## A table of density, formation energy, band gap and volume per atom for crystals of space group Fm-3m that contain oxygen

Using LDA as implemented in VASP 6.6.1, we computed the density, formation energy, band gap and volume per atom of 15 crystals of space group Fm-3m that contain oxygen, and the table shows them side by side.

```
crystal    density (g/cm³)  formation energy (eV/atom)  band gap (eV)  volume per atom (Å³)
RbKW2O6               8.12                      −2.528          0.000                12.029
Ba6GeSnO2             5.88                      −1.572          0.000                29.590
Zn6WO8                7.42                      −1.571          0.000                10.510
La2TiBiO6             7.44                      −2.754          0.000                14.078
Sr2LaHfO6             6.28                      −3.213          0.000                15.567
TaSn2BiO6             8.04                      −1.791          0.000                14.938
TaPb2BiO6             9.94                      −1.913          0.278                15.038
KHf2BiO6              8.74                      −2.933          0.978                13.323
LuTaGe2O6             7.53                      −2.306          1.472                13.173
K2TaNbO6              5.99                      −3.005          1.768                12.415
Sr2ZrTiO6             5.40                      −3.628          2.398                12.617
Ba2LaNbO6             6.32                      −3.374          3.058                15.821
Ba2TiSnO6             6.84                      −3.075          3.077                13.037
SrHf2PbO6             9.20                      −3.335          3.123                13.497
Sr2HfSnO6             7.11                      −3.220          4.216                13.274
```

There is no obvious trend linking band gap to volume per atom among these crystals. Those that contain barium, 3 in all, reach a mean volume per atom of 19.483 Å³, while the remaining crystals average 13.372 Å³.

These results say nothing about whether each crystal can be made. Some of them have so far existed only on paper.